Computed outward shift of the neighbours, maximum shift of a host atom and defect formation energy of point defects in crystals that contain barium

Below are outward shift of the neighbours, maximum shift of a host atom and defect formation energy of 8 point defects in crystals that contain barium, calculated with r2SCAN+D3(BJ) using the unnamed code.

| crystal | crystal structure | defect | mean outward shift of neighbours (Å) | max. shift of a host atom (Å) | defect formation energy (eV) |
|---|---|---|---|---|---|
| BaCaAu2Sb2 | P-3m1 | Au vacancy, cell of 23 atoms | -0.120 | 0.15 | 0.8 |
| BaAgBi | P6_3/mmc | Ag vacancy, cell of 23 atoms | -0.060 | 0.06 | 0.4 |
| AcBa3 | P6_3/mmc | Ac vacancy, cell of 23 atoms | -0.027 | 0.12 | 1.0 |
| Ba2TiSnO6 | Fm-3m | O vacancy, cell of 29 atoms | 0.018 | 0.25 | 4.3 |
| Ba3MgTaNbO9 | P3m1 | Ba vacancy (site 1 of 3), cell of 29 atoms | 0.029 | 0.17 | 10.3 |
| BaY2O4 | spinel | O vacancy, cell of 27 atoms | 0.081 | 0.11 | 6.8 |
| Ba2LaTaO6 | R-3 | Ba vacancy, cell of 29 atoms | 0.167 | 0.18 | 9.5 |
| Ba2CuHgS4 | P4/mmm | Hg vacancy, cell of 31 atoms | 0.258 | 0.63 | 1.6 |

Outward shift of the neighbours ranges from -0.120 Å for the Au vacancy in BaCaAu2Sb2 up to 0.258 Å for the Hg vacancy in Ba2CuHgS4. Crystals with a larger outward shift of the neighbours mostly have a higher defect formation energy as well. The trend does not hold for the Hg vacancy in Ba2CuHgS4 and the Ba vacancy in Ba3MgTaNbO9. Although the outward shift of the neighbours of the Hg vacancy in Ba2CuHgS4 is larger (0.258 Å versus 0.029 Å), its defect formation energy is lower (1.6 eV versus 10.3 eV). The defects are neutral, and their energies are for atoms exchanged with the pure elements.